Calculated maximum shift of a host atom and defect formation energy of point defects in crystals that contain boron

The following table summarises the maximum shift of a host atom and defect formation energy obtained so far for 14 point defects in crystals that contain boron. Every value comes from a calculation with MACE-MPA-0, run in MACE.

| crystal | crystal structure | defect | max. shift of a host atom (Å) | defect formation energy (eV) |
|---|---|---|---|---|
| BPO4 | I-4 | P interstitial, cell of 31 atoms | 0.9 | 4.40 |
| Al4BAs5 | R3m | As vacancy (site 2 of 5), cell of 29 atoms | 0.8 | 1.50 |
| YB6 | Pm-3m | C interstitial, cell of 29 atoms | 0.4 | 2.98 |
| LiBC | P6_3/mmc | O interstitial, cell of 55 atoms | 0.3 | -0.80 |
| CoNiB2 | Amm2 | C interstitial, cell of 25 atoms | 0.3 | 3.42 |
| AlGaB2P4 | P3m1 | B-on-P antisite (site 2 of 4), cell of 32 atoms | 0.2 | 1.30 |
| BAs | I-4m2 | B-on-As antisite, −0.8% biaxial strain in the (001) plane, cell of 32 atoms | 0.2 | 1.52 |
| MgB2 | P6/mmm | H interstitial, cell of 25 atoms | 0.1 | 0.56 |
| LaPbB12 | P4/mmm | B vacancy (site 1 of 3), cell of 27 atoms | 0.1 | 2.61 |
| B6P | R-3m | B vacancy (next to 5 B and 1 P), cell of 27 atoms | 0.1 | 2.14 |
| HfB2 | P6/mmm | B vacancy, cell of 23 atoms | 0.1 | 1.10 |
| NbReB4 | P-6m2 | Nb vacancy, cell of 47 atoms | 0.0 | 4.51 |
| CrB | Cmcm | H interstitial, cell of 25 atoms | 0.0 | 0.75 |
| EuB6 | Pm-3m | Eu vacancy, cell of 27 atoms | 0.0 | 1.26 |

Within this set, the maximum shift of a host atom does not follow the defect formation energy in any recognisable way. The defect formation energy ranges from -0.80 eV for the O interstitial in LiBC up to 4.51 eV for the Nb vacancy in NbReB4. Although the defect formation energy of the As vacancy in Al4BAs5 (1.50 eV) is very close to that of the B-on-As antisite in BAs (1.52 eV), the two differ clearly in maximum shift of a host atom, with 0.8 Å against 0.2 Å.

The defects are taken to be neutral, and the energies quoted assume that atoms are exchanged with the pure elements.